### Crystals of three elements and their longitudinal speed of sound, bulk modulus, elastic constant C13 and transverse speed of sound

Listed here are 9 crystals of three elements together with their longitudinal speed of sound, bulk modulus, elastic constant C13 and transverse speed of sound, each value having been calculated at the PET-OMat-S level in UPET.

| crystal | longitudinal speed of sound (km/s) | bulk modulus (GPa) | C13 (GPa) | transverse speed of sound (km/s) |
|---|---|---|---|---|
| ZnHgSe2 (P6_3mc) | 3.3 | 47 | 30.68 | 1.71 |
| Cd3SeS2 (P3m1) | 3.9 | 50 | 33.52 | 1.86 |
| YPbBi2 (P4/mmm) | 2.6 | 48 | 43.31 | 1.16 |
| Ag4TeS5 (I4/m) | 3.6 | 58 | 51.65 | 1.67 |
| TiAl10W (P312) | 6.9 | 106 | 63.30 | 4.17 |
| YIn4N5 (I4/mmm) | 6.1 | 156 | 115.28 | 3.51 |
| TiCrN2 (P-3m1) | 8.4 | 226 | 145.83 | 4.88 |
| Ni2RhRu (P3m1) | 5.8 | 228 | 149.44 | 2.96 |
| Pd6Si2Ge (P-62m) | 4.7 | 164 | 153.45 | 1.96 |

A higher longitudinal speed of sound is usually accompanied by a higher transverse speed of sound in this table. Not every crystal fits. Ag4TeS5 has a higher longitudinal speed of sound than ZnHgSe2 (3.6 km/s against 3.3 km/s), but a lower transverse speed of sound (1.67 km/s against 1.71 km/s). At the upper end of the range of longitudinal speeds of sound stands TiCrN2 with 8.4 km/s, and at the lower end YPbBi2 with 2.6 km/s.